### Formation energy, density, lattice parameter a and lattice parameter b of crystals of space group P1 that contain sulfur

For 13 crystals of space group P1 that contain sulfur, the table gives the formation energy, density, lattice parameter a and lattice parameter b as calculated with PBE in CP2K. Calculations of this kind do not show whether all of these crystals can be made. Some of them exist only on paper.

| crystal | formation energy (eV/atom) | density (g/cm³) | a (Å) | b (Å) |
|---|---|---|---|---|
| HfSn3TeSe2S5 | -0.54 | 5.092 | 7.5309 | 7.65 |
| Hf2Sn2TeSe2S5 | -0.84 | 5.508 | 7.5497 | 7.46 |
| ZrHfSe2S2 | -1.20 | 4.184 | 6.8466 | 6.86 |
| CsRbSb4S8 | -0.50 | 3.762 | 6.7950 | 6.75 |
| HfSnSe2S2 | -0.75 | 6.319 | 6.2049 | 6.60 |
| Hf2Sn2SeS7 | -0.81 | 5.812 | 6.0749 | 6.46 |
| GeSnSb4S8 | -0.20 | 3.777 | 5.7466 | 6.39 |
| ZrSnTeS3 | -0.66 | 3.542 | 6.0443 | 6.26 |
| Ge2SnS5O | -0.40 | 3.334 | 5.6746 | 6.24 |
| Ge2SnS2O4 | -0.98 | 3.867 | 5.0482 | 5.98 |
| Ge2SnS4O2 | -0.57 | 3.429 | 5.7214 | 5.96 |
| SiGeS3O | -0.84 | 2.658 | 5.3637 | 5.71 |
| SiGeSO3 | -1.65 | 2.822 | 4.9607 | 5.13 |

Highest value of lattice parameter a: Hf2Sn2TeSe2S5, 7.5497 Å. Lowest value: SiGeSO3, 4.9607 Å. A larger lattice parameter a generally goes with a larger lattice parameter b. Hf2Sn2TeSe2S5 and HfSn3TeSe2S5 run against this tendency. Hf2Sn2TeSe2S5 has the larger lattice parameter a, 7.5497 Å against 7.5309 Å, but its lattice parameter b, 7.46 Å, is smaller than the 7.65 Å of HfSn3TeSe2S5. For the 6 crystals that contain germanium, the lattice parameter a averages 5.4192 Å, compared with 6.7209 Å for all others.